Calculated density, elastic constant C11 and maximum zone-centre phonon frequency without LO shift of crystals that contain tin

For 16 crystals that contain tin, the density, elastic constant C11 and maximum zone-centre phonon frequency without LO shift were calculated with SevenNet-l3i5 using SevenNet, and the results are given in the following table. The mean atomic mass did not come from the calculations. It was obtained directly from the formula of each crystal.

| crystal | structure | density (g/cm³) | mean atomic mass (u) | C11 (GPa) | max. phonon at Γ, no LO shift (cm⁻¹) |
|---|---|---|---|---|---|
| Si9Sn | I-4m2 | 2.83 | 37.15 | 139.10 | 444.1 |
| Mg2SnPF3 | P4/mmm | 3.39 | 36.47 | 140.52 | 493.0 |
| Si5SnC6 | P31m | 4.08 | 27.60 | 373.28 | 791.2 |
| MgSnAs2 | R3m | 4.26 | 73.21 | 66.37 | 271.9 |
| MgSnN2 | P3m1 | 4.90 | 42.76 | 189.72 | 599.4 |
| Ge2SnTeSe2 | P-3m1 | 5.86 | 91.59 | 87.29 | 179.6 |
| Sn3Te2S | P-3m1 | 5.98 | 107.23 | 71.30 | 173.2 |
| BaSrTiSnO6 | I-4 | 6.01 | 48.75 | 264.72 | 756.9 |
| Ge2SnPb | R3m | 6.27 | 117.79 | 63.81 | 205.9 |
| TiSn2N2O | I4/mmm | 6.63 | 54.88 | 156.13 | 416.3 |
| GeSnPb2 | P3m1 | 7.18 | 151.44 | 46.63 | 207.1 |
| Ba3HfSn2O9 | P4/mmm | 7.30 | 64.79 | 275.58 | 681.7 |
| Hf2Sn3O10 | R-3m | 8.58 | 58.21 | 309.97 | 563.5 |
| Ni4GeSn | P-6m2 | 9.15 | 71.02 | 197.88 | 271.3 |
| GaNi6Sn | P-6m2 | 9.19 | 67.57 | 247.54 | 278.1 |
| GaRu6Sn | P-6m2 | 11.12 | 99.36 | 259.37 | 217.5 |

On the whole, where the maximum zone-centre phonon frequency without LO shift was higher, the mean atomic mass was lower. Compared with Si9Sn, Ba3HfSn2O9 had a higher maximum zone-centre phonon frequency without LO shift, 681.7 cm⁻¹ against 444.1 cm⁻¹, and yet a higher mean atomic mass, 64.79 u against 37.15 u, contrary to the tendency.

A further exception was BaSrTiSnO6: its maximum zone-centre phonon frequency without LO shift of 756.9 cm⁻¹ was higher than that of Mg2SnPF3 (493.0 cm⁻¹), yet its mean atomic mass (48.75 u) was higher than the 36.47 u found for Mg2SnPF3. The highest maximum zone-centre phonon frequency without LO shift in the table was that of Si5SnC6 (791.2 cm⁻¹), and the lowest was that of Sn3Te2S (173.2 cm⁻¹).